## Table of volume per atom and minimum optical phonon frequency for crystals that contain phosphorus

This file holds volume per atom and minimum optical phonon frequency for 7 crystals that contain phosphorus. The values come from PBEsol calculations run in VASP 6.6.1.

```
crystal            volume per atom (Å³)  min. optical phonon at Γ (cm⁻¹)
Al4PN3 (Amm2)                      12.6                            144.8
Al5As4P (Cm)                       22.4                             83.0
Al3PN2 (P3m1)                      13.2                            114.3
Al2Sb2AsP3 (P3m1)                  25.0                            −42.7
Al2In2P3N (Pmm2)                   19.8                             66.3
AlGaIn2P4 (R3m)                    22.8                             44.7
Ga3P2N (Imm2)                      16.8                            102.6
```

The table shows a trend. Where the volume per atom is larger, the minimum optical phonon frequency is mostly lower. Compare Al5As4P and Al2In2P3N. Al5As4P has the larger volume per atom, 22.4 Å³ against 19.8 Å³. But its minimum optical phonon frequency is higher, 83.0 cm⁻¹ against 66.3 cm⁻¹. Al2Sb2AsP3 has the largest volume per atom in the table, 25.0 Å³. Al4PN3 has the smallest volume per atom, 12.6 Å³. Read negative phonon frequencies as imaginary ones. They mean that the structure is not stable in the form listed.